For 9 crystals of space group Pmm2, I calculated the mean nearest-neighbour distance, density of states near the Fermi level and density with AM05 as implemented in VASP. The results are collected in the following table. The mean atomic mass in the table is not a result of the calculations but follows directly from the chemical formula.

```json
[
  {"crystal": "TaNbIrRu5", "mean atomic mass (u)": 121, "mean nearest-neighbour distance (Å)": 2.715, "DOS within 0.2 eV of the Fermi level (states/eV per atom)": 1.0, "density (g/cm³)": 14.14},
  {"crystal": "TaNbRhRu5", "mean atomic mass (u)": 110, "mean nearest-neighbour distance (Å)": 2.709, "DOS within 0.2 eV of the Fermi level (states/eV per atom)": 1.0, "density (g/cm³)": 12.90},
  {"crystal": "TaNbCoRu5", "mean atomic mass (u)": 105, "mean nearest-neighbour distance (Å)": 2.664, "DOS within 0.2 eV of the Fermi level (states/eV per atom)": 1.1, "density (g/cm³)": 12.62},
  {"crystal": "TaNbN2", "mean atomic mass (u)": 75, "mean nearest-neighbour distance (Å)": 2.205, "DOS within 0.2 eV of the Fermi level (states/eV per atom)": 0.1, "density (g/cm³)": 11.83},
  {"crystal": "GeSnPbC", "mean atomic mass (u)": 103, "mean nearest-neighbour distance (Å)": 2.360, "DOS within 0.2 eV of the Fermi level (states/eV per atom)": 0.3, "density (g/cm³)": 7.25},
  {"crystal": "YTlCdN2", "mean atomic mass (u)": 87, "mean nearest-neighbour distance (Å)": 2.439, "DOS within 0.2 eV of the Fermi level (states/eV per atom)": 0.0, "density (g/cm³)": 6.66},
  {"crystal": "Ge7Pb", "mean atomic mass (u)": 89, "mean nearest-neighbour distance (Å)": 2.507, "DOS within 0.2 eV of the Fermi level (states/eV per atom)": 0.1, "density (g/cm³)": 5.88},
  {"crystal": "SnGeSiC", "mean atomic mass (u)": 58, "mean nearest-neighbour distance (Å)": 2.106, "DOS within 0.2 eV of the Fermi level (states/eV per atom)": 0.3, "density (g/cm³)": 5.33},
  {"crystal": "BSi2N", "mean atomic mass (u)": 20, "mean nearest-neighbour distance (Å)": 1.780, "DOS within 0.2 eV of the Fermi level (states/eV per atom)": 0.2, "density (g/cm³)": 3.11}
]
```

There is a general tendency for the mean atomic mass to be higher when the density is higher. The tendency does not hold for TaNbN2 and Ge7Pb. The density of TaNbN2 is higher (11.83 g/cm³, against 5.88 g/cm³ for Ge7Pb). Its mean atomic mass is lower (75 u, against 89 u). Density is the mean atomic mass divided by the volume per atom. The volume per atom is 25.3 Å³ for Ge7Pb and 10.6 Å³ for TaNbN2, so Ge7Pb ends up less dense even though its atoms are heavier. Of the crystals in the table, 4 contain niobium. Their mean density is 12.87 g/cm³, while that of the others is 5.65 g/cm³. Of the crystals in the table, TaNbIrRu5 has the highest density (14.14 g/cm³) and BSi2N the lowest (3.11 g/cm³).